# Films with (010) faces: band gap, electron affinity and ionisation energy

I calculated the band gap, electron affinity and ionisation energy for 7 films with (010) faces with HSE06+D3(BJ), using VASP 6.6.1, and put the results in the table below. Structural relaxation was done separately, with PBEsol, before any of these values were calculated.

\begin{tabular}{lrrrrr}
\hline
crystal & crystal structure & film & band gap (eV) & electron affinity (eV) & ionisation energy (eV) \\
\hline
MgSnO2(010) & P2\_1/m & 5.3 Å & 2.28 & 2.758 & 5.0 \\
GeSnN2(010) & Ima2 & 7.7 Å & 2.09 & 2.983 & 5.1 \\
LaCO(010) & C2/m & 4.0 Å & 4.71 & 1.084 & 5.8 \\
In3Sb2P(010) & Imm2 & 13.4 Å & 1.05 & 3.893 & 4.9 \\
LiAsSe2(010) & Cc & 8.1 Å & 1.29 & 4.428 & 5.7 \\
AlH3(010) & Pnnm & 3.7 Å & 4.41 & 2.537 & 6.9 \\
SrCaH4(010) & Pmc2\_1 & 20.8 Å & 3.50 & 0.999 & 4.5 \\
\hline
\end{tabular}

There is a general tendency for the electron affinity to be smaller where the band gap is larger, with some exceptions. LaCO(010) doesn't fit that tendency. Its band gap is larger than that of SrCaH4(010) (4.71 eV against 3.50 eV), yet its electron affinity is larger (1.084 eV against 0.999 eV).